Take 18 films with (11-20) faces. Their band gap, electron affinity and ionisation energy were worked out with r2SCAN+rVV10 in VASP, and that is what the table shows. The starting point is a set of structures relaxed with PBEsol, a different method from the one behind these results.

| crystal | crystal structure | film | band gap (eV) | electron affinity (eV) | ionisation energy (eV) |
|---|---|---|---|---|---|
| Ga2AsN(11-20) | P3m1 | 7.1 Å | 0.83 | 4.3 | 5.2 |
| Ga4AsPN2(11-20) | – | 7 Å, P at the surface | 0.86 | 4.4 | 5.3 |
| GeSnTeSe(11-20) | R3m | 4.2 Å | 0.95 | 3.9 | 4.8 |
| Ge2SnSe2S(11-20) | P3m1 | 7.9 Å | 0.96 | 4.0 | 4.9 |
| SnPbTeS(11-20) | R3m | 8.6 Å | 1.02 | 3.6 | 4.7 |
| AlGaInAs3(11-20) | P3m1 | 10.3 Å | 1.06 | 4.2 | 5.3 |
| Ge3Sn(11-20) | R3m | 6.3 Å, H-capped | 1.29 | 3.5 | 4.8 |
| GaInSb2(11-20) | P3m1 | 4.5 Å | 1.47 | 3.8 | 5.3 |
| MgSnN2(11-20) | R3m | 3.4 Å | 1.48 | 4.1 | 5.6 |
| AlIn2Sb2As(11-20) | P3m1 | 4.4 Å | 1.62 | 3.6 | 5.2 |
| In2SbP(11-20) | P3m1 | 4.4 Å | 1.80 | 3.6 | 5.4 |
| KBiS2(11-20) | R-3m | 8.2 Å | 2.31 | 2.3 | 4.6 |
| GaAlN2(11-20) | R3m | 9.4 Å | 2.45 | 3.5 | 5.9 |
| GaBiO3(11-20) | R3c | 8.3 Å | 2.64 | 4.0 | 6.7 |
| AlBN2(11-20) | P3m1 | 8.6 Å | 3.09 | 2.3 | 5.3 |
| Zn2SeS(11-20) | R3m | 3.9 Å | 3.10 | 3.1 | 6.2 |
| Al2B3SbN6(11-20) | – | 9 Å, Sb at the surface | 3.41 | 1.8 | 5.2 |
| MgO(11-20) | wurtzite | 9.9 Å | 3.69 | 2.3 | 5.9 |

On the whole, the larger the electron affinity, the smaller the band gap, as a rule rather than without fail. An exception is GaBiO3(11-20): its electron affinity is larger than that of Ge3Sn(11-20) (4.0 eV against 3.5 eV), yet its band gap is larger (2.64 eV against 1.29 eV). Of the crystals here, 5 contain tin. Their mean band gap is 1.14 eV, against 2.18 eV for the others. MgO(11-20) comes out with the largest band gap in the table, 3.69 eV, while Ga2AsN(11-20) has the smallest, 0.83 eV.